The table lists the density and volume per atom of 10 crystals that contain copper, calculated with PBEsol in VASP. The mean atomic mass is not a calculated result but follows from the formula.

| crystal | structure | mean atomic mass (u) | density (g/cm³) | volume per atom (Å³) |
|---|---|---|---|---|
| InCuO3 | R3m | 45.27 | 6.6 | 11.31 |
| LuCuO3 | cubic perovskite | 57.30 | 9.3 | 10.28 |
| AlCoCuRh | F-43m | 63.09 | 8.7 | 12.08 |
| TiNb3Al2Cu6 | P-3m1 | 63.49 | 7.5 | 13.97 |
| Cd2Cu2SeS3 | Cm | 65.88 | 5.1 | 21.26 |
| MnInNiCu | P4/nmm | 73.00 | 8.9 | 13.68 |
| TaAlCoCu | P4mm | 82.60 | 10.5 | 13.03 |
| CuBiSe2 | P3m1 | 107.62 | 6.9 | 26.04 |
| Cu3BiTe4 | Fmm2 | 113.75 | 6.8 | 27.85 |
| TaCu | CsCl type | 122.25 | 13.9 | 14.65 |

Cu3BiTe4 has the largest volume per atom in the table, 27.85 Å³, and LuCuO3 the smallest volume per atom, 10.28 Å³. Where the volume per atom is larger, the mean atomic mass is usually higher too. TiNb3Al2Cu6 goes against this: its volume per atom is larger than that of TaAlCoCu (13.97 Å³ against 13.03 Å³), yet its mean atomic mass is lower (63.49 u against 82.60 u).